**Elastic constant C12 and density of crystals of three elements**

These 10 crystals of three elements are listed with their elastic constant C12 and density, which we calculated with PBEsol in the unnamed code. No calculation is needed for the mean atomic mass, since the formula fixes it.

| crystal | mean atomic mass (u) | C12 (GPa) | density (g/cm³) |
|---|---|---|---|
| Al5As2P3 (I-4m2) | 38 | 34 | 2.933 |
| NaCuSi (P6_3/mmc) | 38 | 105 | 3.246 |
| MnAlFe2 (Heusler) | 48 | 159 | 7.322 |
| Ti2Al5W (P4/mmm) | 52 | 139 | 5.602 |
| NbMo2N3 (I4/mmm) | 54 | 303 | 8.805 |
| GaIn3N4 (R3m) | 59 | 101 | 6.751 |
| Co4SiGe3 (R3) | 60 | 136 | 8.643 |
| Nb2V3Mo (R-3m) | 72 | 166 | 7.893 |
| PtWMo2 (P4/mmm) | 143 | 249 | 15.592 |
| Ta3Ru2W (P4/mmm) | 155 | 246 | 16.220 |

- On the whole, the crystals with a higher elastic constant C12 are also the ones with a higher density.
- Compare MnAlFe2 and Co4SiGe3. The elastic constant C12 of MnAlFe2 is higher (159 GPa against 136 GPa), but its density is lower (7.322 g/cm³ against 8.643 g/cm³).
- The mean elastic constant C12 is 239 GPa for the 3 crystals that contain molybdenum and 131 GPa for all the others.